For 9 crystals of space group C2/m, we calculated the volume per atom and density with PET-OMAD-S, using UPET, and gathered the results in the table. Mean atomic masses need no calculations of this kind, since the formula fixes them.

| crystal | volume per atom (Å³) | density (g/cm³) | mean atomic mass (u) |
|---|---|---|---|
| Nb3Mo4 | 16.18 | 9.7 | 95 |
| Ge2Sn | 26.51 | 5.5 | 88 |
| Zr2Hf3TiN6 | 11.23 | 10.5 | 71 |
| Al13Os4 | 15.22 | 7.1 | 65 |
| In2O3 | 13.24 | 7.0 | 56 |
| Na5I2Cl3 | 26.42 | 3.0 | 48 |
| AlGaInN3 | 10.09 | 7.0 | 42 |
| Al2Ga2GeO8 | 10.32 | 4.9 | 30 |
| Sc5AlN6 | 10.70 | 4.3 | 28 |

Of all the crystals here, Zr2Hf3TiN6 has the highest density (10.5 g/cm³) and Na5I2Cl3 the lowest (3.0 g/cm³). There is a clear tendency here for a higher density to come with a higher mean atomic mass. Compare Al13Os4 with Ge2Sn. Al13Os4 has a higher density, 7.1 g/cm³ against 5.5 g/cm³, and still its mean atomic mass, at 65 u, is lower than that of Ge2Sn, at 88 u. At first glance Ge2Sn should be the denser crystal, since its atoms are heavier than those of Al13Os4. But each atom also has more space, 26.51 Å³ compared with 15.22 Å³. Because density is mean atomic mass over volume per atom, that larger volume is what puts Ge2Sn behind.